Here we have 10 crystals that contain tantalum. For each one the table gives the mean nearest-neighbour distance, density of states near the Fermi level, formation energy and density. These are calculated values, from r2SCAN runs in VASP 6.6.1.

| crystal | mean nearest-neighbour distance (Å) | DOS within 0.2 eV of the Fermi level (states/eV per atom) | formation energy (eV/atom) | density (g/cm³) |
|---|---|---|---|---|
| Ta3WMo2 (Amm2) | 2.7283 | 0.7 | -0.0885 | 15.140 |
| Ta2CN (C2/m) | 2.1945 | 0.3 | -0.9031 | 14.697 |
| Ta3Nb (Cmmm) | 2.8609 | 1.4 | 0.0029 | 14.584 |
| TiTa3C4 (C2/m) | 2.2005 | 0.3 | -0.8498 | 12.136 |
| Ta3MoO6 (R3) | 2.0934 | 0.5 | -2.1908 | 10.776 |
| HfTaNb2C4 (R3m) | 2.2453 | 0.3 | -0.8482 | 10.722 |
| ZrTa3Si3Ge (Pm) | 2.5301 | 0.5 | -0.4572 | 10.257 |
| TiTaMoC3 (P3m1) | 2.1872 | 0.4 | -0.6003 | 9.450 |
| Ta2NbMoP4 (Pmm2) | 2.4996 | 0.3 | -0.9430 | 9.045 |
| Ti3TaSi2Ge2 (Pmmm) | 2.6031 | 0.5 | -0.3964 | 7.018 |

In this table, knowing the density of states near the Fermi level of a crystal tells you little about its density. The two are not clearly linked. Now group the crystals. Take the 3 that contain titanium. Their density averages 9.535 g/cm³. For the rest, the average is 12.174 g/cm³.